### Mean nearest-neighbour distance and minimum direct gap across films that contain sulfur

Here we give the mean nearest-neighbour distance and minimum direct gap for 9 films that contain sulfur. These are calculated values, obtained with PBEsol in GPAW.

| crystal | crystal structure | film | mean nearest-neighbour distance (Å) | minimum direct gap (eV) |
|---|---|---|---|---|
| Cd3Se2S(010) | Imm2 | 6.4 Å | 2.53 | 1.598 |
| Y2SO2(11-20) | P-3m1 | 5.6 Å | 2.29 | 2.139 |
| Zn2SeS(100) | Pmn2_1 | 3.9 Å | 2.27 | 2.950 |
| Hg2SeS(11-20) | P3m1 | 4.3 Å | 2.48 | 1.473 |
| Ga2SeS2(010) | Cc | 6.6 Å | 2.29 | 1.920 |
| ZnS(11-20) | P6_3mc | 9.5 Å | 2.27 | 2.543 |
| In2CuPS2(100) | I-4m2 | 8.0 Å | 2.38 | 0.369 |
| Ge2TeS(11-20) | R3m | 10.0 Å | 2.51 | 0.595 |
| Zn2CdSeS2(100) | I-4m2 | 4.0 Å | 2.31 | 2.222 |

Zn2SeS(100) has the largest minimum direct gap in the set, at 2.950 eV, while the smallest minimum direct gap belongs to In2CuPS2(100), at 0.369 eV. Where the mean nearest-neighbour distance is larger, the minimum direct gap is usually smaller. Cd3Se2S(010) goes against the trend when set beside In2CuPS2(100). Its mean nearest-neighbour distance is larger, 2.53 Å against 2.38 Å, while its minimum direct gap is larger, 1.598 eV against 0.369 eV. Among the crystals that contain zinc, 3 in number, the mean minimum direct gap is 2.572 eV, against 1.349 eV among the others.